For 11 crystals that contain scandium, this entry gives band gaps as obtained from LAK calculations in VASP. All structures were first relaxed with PBEsol. Only the formula is needed for the mean atomic mass, which is therefore not a result of the calculations.

| crystal | mean atomic mass (u) | band gap (eV) |
|---|---|---|
| ScTaPb2O6 (P4/mmm) | 74 | 2.676 |
| ScNbO4 (P-4m2) | 34 | 2.404 |
| ScIn3Cd2O8 (R-3m) | 53 | 2.210 |
| ScZn2CuS4 (I-42m) | 46 | 1.929 |
| Sc3Al2N5 (Immm) | 26 | 1.198 |
| YSc2AlN4 (Pmm2) | 33 | 0.957 |
| MgSc3 (Imm2) | 40 | 0.000 |
| ScHfCu2 (P4/mmm) | 88 | 0.000 |
| GdScIn (P6_3/mmc) | 106 | 0.000 |
| Sc3NiC4 (Immm) | 30 | 0.000 |
| SrCaScTcO6 (F-43m) | 37 | 0.000 |

Averaged over the 4 crystals that contain oxygen, the band gap is 1.823 eV, against 0.583 eV for the rest. No clear relation between band gap and mean atomic mass appears in this table.